This table gives calculated values of the shear modulus and volume per atom for 10 crystals that contain selenium, with every calculation done in the unnamed plane-wave code at the rVV10 level.

```
crystal,shear modulus (GPa),volume per atom (Å³)
CoCuSe2 (P-4m2),15,19.652
PtSeS (Cm),33,20.479
GeSeS (P2/m),18,22.123
CdCoSe2 (P-4m2),11,24.255
Mg2AsPSe6 (R3),17,25.025
Mo3Te5Se (R3),22,26.062
ZrTaSn2Se8 (P2/m),16,26.512
Sc2TeSe2 (R-3m),18,26.905
GaTlSeS (P-6m2),14,27.163
Zr3Te5Se (R3),19,30.629
```

In this table, the shear modulus and the volume per atom do not seem to be related in any clear way.